The Young's modulus and lattice parameter c shown here for 18 crystals of the NiAs type are calculated values. VASP was used, with r2SCAN as the method.

| crystal | Young's modulus (GPa) | c (Å) |
|---|---|---|
| WN | 628.17 | 5.7829 |
| AlN | 489.46 | 4.8364 |
| TaC | 468.51 | 5.5157 |
| MoP | 384.32 | 6.4000 |
| NbSe | 209.09 | 6.9942 |
| ZrSe | 182.77 | 7.4198 |
| PaN | 164.54 | 6.0479 |
| MgS | 123.07 | 6.1340 |
| YSb | 98.48 | 7.4878 |
| PtPb | 92.79 | 5.5169 |
| PdSi | 92.36 | 5.5077 |
| SiGe | 87.58 | 5.7622 |
| PdGe | 80.95 | 5.7193 |
| PbS | 73.32 | 7.3067 |
| PtAs | 64.99 | 5.4686 |
| MgTe | 62.69 | 6.8550 |
| BeSe | 55.42 | 5.5479 |
| GaAs | 52.60 | 6.3261 |

Among the listed crystals, the Young's modulus is highest for WN, at 628.17 GPa, and lowest for GaAs, at 52.60 GPa. The Young's modulus cannot be told from the lattice parameter c here, since no clear relation between the two is found. MoP and GaAs are almost alike in lattice parameter c (6.4000 Å, 6.3261 Å) but clearly apart in Young's modulus (384.32 GPa, 52.60 GPa).